## Minimum optical phonon frequency, density and mean nearest-neighbour distance for a set of crystals that contain sodium

The table below lists the minimum optical phonon frequency, density and mean nearest-neighbour distance of 19 crystals that contain sodium, as calculated with PET-MAD-S 1.6+D3(BJ) in UPET 0.3.1. No calculation is needed for the mean atomic mass, which is determined by the formula of each crystal.

```
crystal      structure  min. optical phonon at Γ (cm⁻¹)  density (g/cm³)  mean atomic mass (u)  mean nearest-neighbour distance (Å)
NaScO2            R-3m                           183.06            3.646                 24.99                                2.190
NaTaO3             R-3                           104.44            6.666                 50.39                                1.998
CsNa2CuSe2        P4mm                           -52.74            3.688                 66.73                                2.685
CsNa2ScF6         I4/m                          -143.52            3.093                 33.78                                2.190
NaHS            P2_1/m                            81.22            1.891                 18.69                                1.761
NaCoO2            R-3m                           209.86            5.165                 28.48                                2.019
CsNa2CuTe2        P4mm                           -53.19            3.875                 82.94                                2.876
NaSbF4            R-3m                          -130.15            4.387                 36.79                                2.272
NaAsF4            R-3m                          -249.69            3.867                 28.98                                2.153
Na4AgBr2F3        Immm                          -102.84            3.882                 41.66                                2.433
NaLi3H8N4           C2                           -76.34            1.304                  6.74                                1.297
K5NaS3           P-62m                           -76.31            1.874                 34.96                                2.941
CsNa2CuS2         P4mm                           -56.88            3.102                 51.09                                2.574
Na3Li3I2Cl4       P2/m                            46.74            3.043                 40.45                                2.701
Na3LiS4          P-3m1                            60.32            2.135                 25.52                                2.476
Na2CdCl2F2      P4/mmm                          -122.20            2.724                 38.18                                2.469
NaAuSe          P4/nmm                           -64.02            7.209                 99.64                                2.806
Na4SrSe2F2      P4/mmm                           -26.19            2.665                 41.72                                2.494
NaLiSb2F12        R-3m                           -57.00            3.229                 31.34                                1.922
```

No clear relation between the minimum optical phonon frequency and the mean atomic mass can be seen in this table. Along CsNa2CuS2 -56.88 cm⁻¹, CsNa2CuSe2 -52.74 cm⁻¹, CsNa2CuTe2 -53.19 cm⁻¹, where one element moves down its group while the rest is kept fixed, the minimum optical phonon frequency rises at some steps and falls at others. Of the crystals listed, NaCoO2 has the highest minimum optical phonon frequency (209.86 cm⁻¹), while NaAsF4 has the lowest minimum optical phonon frequency (-249.69 cm⁻¹). Imaginary phonon frequencies are listed in the table as negative numbers. Where one appears, the structure cannot be regarded as stable in the form considered.